## Calculated minimum direct gap, energy above the bulk, layer spacing and mean nearest-neighbour distance for sheets that contain bromine

Calculated with rev-vdW-DF2 in VASP 6.6.1, the minimum direct gap, energy above the bulk, layer spacing and mean nearest-neighbour distance of 10 sheets that contain bromine are collected in the table below.

| crystal | form | minimum direct gap (eV) | energy above the bulk (J/m²) | layer spacing (Å) | mean nearest-neighbour distance (Å) |
|---|---|---|---|---|---|
| BiBr3 | 2 layers | 2.80 | 0.179 | 6.458 | 2.89 |
| Bi2BrClO2 | 2 layers | 2.78 | 0.337 | 7.872 | 2.60 |
| InBr | 3 layers | 1.58 | 0.328 | 6.181 | 3.03 |
| NbS2Br2 | 2 layers | 1.50 | 0.244 | 6.528 | 2.40 |
| In2BrCl | 3 layers | 1.50 | 0.316 | 6.136 | 2.94 |
| AuBr | 4 layers | 1.44 | 0.255 | 6.354 | 2.50 |
| Ag2IBr | 2 layers | 1.15 | 0.234 | 7.084 | 2.78 |
| WMoBr4O4 | 2 layers | 1.02 | 0.114 | 8.479 | 2.06 |
| WBr2O2 | 2 layers | 0.76 | 0.113 | 8.564 | 2.09 |
| La2GeBr2 | 3 layers | 0.44 | 0.192 | 9.921 | 3.07 |

- Where the minimum direct gap is larger, the layer spacing is usually smaller.
- Bi2BrClO2 and AuBr run against this tendency: Bi2BrClO2 has the larger minimum direct gap (2.78 eV against 1.44 eV), yet its layer spacing is larger, 7.872 Å against 6.354 Å.
- BiBr3 and In2BrCl form a further exception. The minimum direct gap of BiBr3, 2.80 eV, is larger than the 1.50 eV of In2BrCl, but its layer spacing, 6.458 Å, is larger than the 6.136 Å of In2BrCl.
- BiBr3 has the largest minimum direct gap, 2.80 eV, while La2GeBr2 has the smallest, 0.44 eV.